The table below lists 9 elemental crystals with their longitudinal speed of sound, Debye temperature, mean nearest-neighbour distance and elastic constant C12, all calculated with vdW-DF-cx in SIESTA.

\begin{tabular}{lrrrr}
\hline
crystal & longitudinal speed of sound (km/s) & elastic Debye temperature (K) & mean nearest-neighbour distance (Å) & C12 (GPa) \\
\hline
Si (P6\_3/mmc) & 8.6 & 607 & 2.37 & 52 \\
Cu (fcc) & 5.3 & 397 & 2.53 & 151 \\
S (Pm-3m) & 6.1 & 313 & 2.57 & 67 \\
W (bcc) & 5.3 & 381 & 2.74 & 220 \\
Pd (fcc) & 4.7 & 278 & 2.74 & 181 \\
Al (fcc) & 6.8 & 447 & 2.85 & 65 \\
Sn (P6\_3/mmc) & 3.5 & 199 & 2.85 & 29 \\
Ti (fcc) & 6.0 & 372 & 2.88 & 106 \\
Au (fcc) & 3.6 & 187 & 2.90 & 177 \\
\hline
\end{tabular}

The highest longitudinal speed of sound in the table belongs to Si (8.6 km/s). The lowest longitudinal speed of sound belongs to Sn (3.5 km/s). Crystals with a higher longitudinal speed of sound mostly have a higher Debye temperature as well, although this is a tendency rather than a strict rule. Compare S with Cu. Although the longitudinal speed of sound of S (6.1 km/s) is higher than that of Cu (5.3 km/s), the Debye temperature of S (313 K) is lower than that of Cu (397 K).